Using VASP at the HSE06 level, the net spin moments per atom were worked out for 7 crystals of four elements, as the table shows. All crystal structures had been relaxed beforehand using PBE+D3(BJ). Unlike the other columns, the mean atomic mass required no calculation beyond the formula. These results did not reveal which crystals could be made in practice. Some of them existed only on paper.

| crystal | net moment per atom (μB) | mean atomic mass (u) |
|---|---|---|
| CdCu2SnO4 (C2) | 0.125 | 52.8 |
| PrBiTe2Cl2 (P4mm) | 0.332 | 112.7 |
| V3WSe4S4 (P-6m2) | 0.250 | 65.1 |
| MnBi2Te2Se2 (R-3m) | 0.714 | 126.6 |
| PrBiSe2Cl2 (P4mm) | 0.333 | 96.5 |
| MnPbI2Cl2 (P2/m) | 0.833 | 97.8 |
| PrBiS2Cl2 (P4mm) | 0.333 | 80.8 |

The mean atomic mass and the net spin moment per atom tended to go up together in this table. The tendency did not hold for PrBiTe2Cl2 and PrBiSe2Cl2. Although PrBiTe2Cl2 had the higher mean atomic mass, 112.7 u against 96.5 u, its net spin moment per atom was smaller (0.332 μB against 0.333 μB). The largest net spin moment per atom belonged to MnPbI2Cl2 (0.833 μB), the smallest to CdCu2SnO4 (0.125 μB). PrBiSe2Cl2 and MnPbI2Cl2 matched closely in mean atomic mass, with 96.5 u and 97.8 u, while their net spin moments per atom of 0.333 μB and 0.833 μB were clearly apart.